Table 1 gives calculated values of formation energy and density of states near the Fermi level for 11 crystals of space group R3m. The calculations used PBE and were run in SIESTA. The mean atomic mass is not a calculated result. It follows directly from the chemical formula.

| crystal | formation energy (eV/atom) | mean atomic mass (u) | DOS within 0.2 eV of the Fermi level (states/eV per atom) |
|---|---|---|---|
| HfNb2VC4 | -0.678 | 57.91 | 0.42 |
| GaAuTe2 | -0.097 | 130.47 | 0.26 |
| HfAlSiC | -0.278 | 61.39 | 0.40 |
| SiSn | 0.171 | 73.40 | 0.10 |
| Si3GeSnC3 | 0.428 | 38.95 | 0.13 |
| SnPbTe3 | -0.208 | 141.74 | 0.48 |
| BeGeAs2 | -0.077 | 57.87 | 0.04 |
| ZrAlSiC | -0.275 | 39.58 | 0.41 |
| VNiF | -0.990 | 42.88 | 0.97 |
| In3Au2Pd | -0.151 | 140.80 | 0.41 |
| Si4Ge2SnC3 | 0.445 | 41.23 | 0.12 |

At 0.445 eV/atom, the formation energy of Si4Ge2SnC3 is the highest in the set. At -0.990 eV/atom, that of VNiF is the lowest. In most cases, a higher formation energy goes with a lower density of states near the Fermi level. One exception concerns Si3GeSnC3 and BeGeAs2. Of the two, Si3GeSnC3 has the higher formation energy, at 0.428 eV/atom compared with -0.077 eV/atom. Its density of states near the Fermi level of 0.13 states/eV per atom is nevertheless higher than the 0.04 states/eV per atom found for BeGeAs2. A further exception is SnPbTe3, which has a higher formation energy than HfAlSiC (-0.208 eV/atom against -0.278 eV/atom). Its density of states near the Fermi level, however, is higher, at 0.48 states/eV per atom against 0.40 states/eV per atom.